### Computed volume per atom and density for a set of crystals of space group P3m1

This table gives calculated volume per atom and density for 20 crystals of space group P3m1. The method is PBEsol+D3, and the program is SIESTA 5.4.2.

\begin{tabular}{lrr}
\hline
crystal & volume per atom (Å³) & density (g/cm³) \\
\hline
Ga6SbAs3N2 & 19.6 & 5.593 \\
GaIn3Se4 & 27.3 & 5.553 \\
Al4Te2SeS & 26.7 & 3.688 \\
Zn4TeS3 & 20.6 & 4.887 \\
Al2SbAs & 26.0 & 4.005 \\
Al4Se3S & 23.5 & 3.323 \\
In6SbAs3N2 & 24.5 & 6.007 \\
BaGaSiH & 19.7 & 4.980 \\
Cd2PCl & 26.2 & 4.617 \\
Ga4Se3S & 23.0 & 4.951 \\
MgZnCdS3 & 21.9 & 3.767 \\
GaInN2 & 13.4 & 6.571 \\
ZnPbI4 & 34.5 & 6.260 \\
Al2InSb3 & 30.9 & 4.791 \\
Al6SbAs3N2 & 19.1 & 3.892 \\
Ga2SbAs & 25.7 & 5.433 \\
ZnCdTe2 & 30.9 & 5.813 \\
GaAlP2 & 20.4 & 3.236 \\
AlGa2As3 & 22.7 & 4.760 \\
MgZn3Se2S2 & 21.1 & 4.347 \\
\hline
\end{tabular}

No clear connection between the density and the volume per atom appears among these crystals. Rule: density = mean atomic mass / volume per atom. In units of u and Å³, multiply the result by 1.6605 to obtain g/cm³.

Changing one element down its group gives the series Al6SbAs3N2 3.892 g/cm³, Ga6SbAs3N2 5.593 g/cm³, In6SbAs3N2 6.007 g/cm³, in which the density rises at each step. Averaged over the 7 crystals that contain aluminium, the density is 3.956 g/cm³. For the remaining crystals it is 5.291 g/cm³. The highest density belongs to GaInN2 (6.571 g/cm³), the lowest density to GaAlP2 (3.236 g/cm³).